Crystals that contain gallium: density and effective electron mass

Listed below are 10 crystals that contain gallium with their density and effective electron mass, as calculated with MS2 in VASP. The mean atomic mass was not a calculated result. It followed directly from the chemical formula.

```
crystal      structure  density (g/cm³)  electron mass (mₑ)  mean atomic mass (u)
Al3Ga2Sb4As       Imm2             4.69                0.12                  78.2
Al2GaSb2As        P3m1             4.56                0.18                  73.7
GaAgO2            R-3m             7.31                0.33                  52.4
YGaN2              R3m             5.27                0.14                  46.7
InGaZnO4           R3m             6.39                0.19                  44.8
GaN           wurtzite             6.22                0.17                  41.9
GaAlP2            P3m1             3.25                0.29                  39.7
Ga2O3             R-3c             6.47                0.22                  37.5
Sc3AlGaN5           Cm             4.79                0.39                  30.2
K2GaBO4          F-43m             3.45                0.43                  27.8
```

- A larger effective electron mass mostly went together with a lower mean atomic mass.
- Not every crystal followed this tendency. GaAgO2, with an effective electron mass of 0.33 mₑ, had a larger effective electron mass than GaN (0.17 mₑ), yet its mean atomic mass of 52.4 u was higher than the 41.9 u of GaN.
- Al2GaSb2As and YGaN2 likewise did not follow the tendency: with 0.18 mₑ against 0.14 mₑ, Al2GaSb2As had the larger effective electron mass, while its mean atomic mass was higher, at 73.7 u against 46.7 u for YGaN2.
- The largest effective electron mass was calculated for K2GaBO4, at 0.43 mₑ, and the smallest effective electron mass for Al3Ga2Sb4As, at 0.12 mₑ.